# Band gaps of crystals that contain arsenic

Using WC as implemented in PySCF 2.15.1, the band gaps of 15 crystals that contain arsenic were calculated. The results are shown below. The calculations start from structures that had been relaxed beforehand with PBEsol. The mean atomic mass follows from the formula, so it is not a calculated result.

| crystal | band gap (eV) | mean atomic mass (u) |
|---|---|---|
| B3As2N (Cmc2_1) | 1.6 | 32.7 |
| Al2AsP (Pmn2_1) | 1.3 | 40.0 |
| Al2AsP (R3m) | 1.3 | 40.0 |
| Al2AsP (P-4m2) | 1.2 | 40.0 |
| BAs (wurtzite) | 1.0 | 42.9 |
| Tl3AsS3 (R3m) | 0.6 | 112.0 |
| AlGa7As8 (P-4m2) | 0.5 | 69.7 |
| Al3Sb2As (P3m1) | 0.4 | 66.6 |
| AlGaIn2As4 (P-42m) | 0.2 | 78.3 |
| MoAs2 (C2/m) | 0.0 | 81.9 |
| Ta2AsP (P-6m2) | 0.0 | 116.9 |
| ErAs (rock salt) | 0.0 | 121.1 |
| Mo2AsP (P-6m2) | 0.0 | 74.4 |
| MoAs2 (Pa-3) | 0.0 | 81.9 |
| Nb2AsP (Imm2) | 0.0 | 72.9 |

For the 3 crystals in the table that contain molybdenum, the mean band gap comes to 0.0 eV. The remaining crystals have a mean of 0.7 eV. The mean atomic mass and the band gap tend to move in opposite directions: a higher mean atomic mass usually comes with a smaller band gap. Tl3AsS3 goes against this trend. Its mean atomic mass is higher than that of Nb2AsP, 112.0 u against 72.9 u. Yet its band gap is larger, 0.6 eV against 0.0 eV. The band gaps given by WC are as a rule smaller than measured band gaps.